For this report I calculated the elastic constant C12, Poisson's ratio and elastic constant C11 of 13 crystals that contain nickel with PET-OMAD-S, using UPET 0.3.1, and the results are collected in the table.

| crystal | C12 (GPa) | Poisson's ratio | C11 (GPa) |
|---|---|---|---|
| TaNi2 (I4/mmm) | 231 | 0.350 | 265 |
| NiCu (R-3m) | 137 | 0.324 | 327 |
| ZrNiRuSi2 (I-4m2) | 148 | 0.295 | 256 |
| MgNi3C (Pm-3m) | 99 | 0.322 | 352 |
| HfGaNi2 (Heusler) | 144 | 0.397 | 197 |
| Al2NiCu (Heusler) | 131 | 0.351 | 158 |
| YNiSb (half-Heusler) | 46 | 0.250 | 197 |
| NiSbS (P2_13) | 64 | 0.271 | 195 |
| NiPtRu2 (P-6m2) | 230 | 0.330 | 449 |
| K2NiCl4 (P4/mmm) | 3 | 0.266 | 29 |
| Ni4W (I4/m) | 172 | 0.320 | 343 |
| Ni3Pb2O2 (R-3m) | 63 | 0.276 | 130 |
| SrNiF6 (R-3m) | 46 | 0.317 | 78 |

When I compared the elastic constant C12 with the Poisson's ratio, a higher elastic constant C12 was most of the time linked to a higher Poisson's ratio. For Ni4W and Al2NiCu, the relation is reversed. The elastic constant C12 of Ni4W is higher (172 GPa against 131 GPa), but its Poisson's ratio is lower (0.320 against 0.351). At the top of the range for Poisson's ratio is HfGaNi2 with 0.397, and at the bottom is YNiSb with 0.250.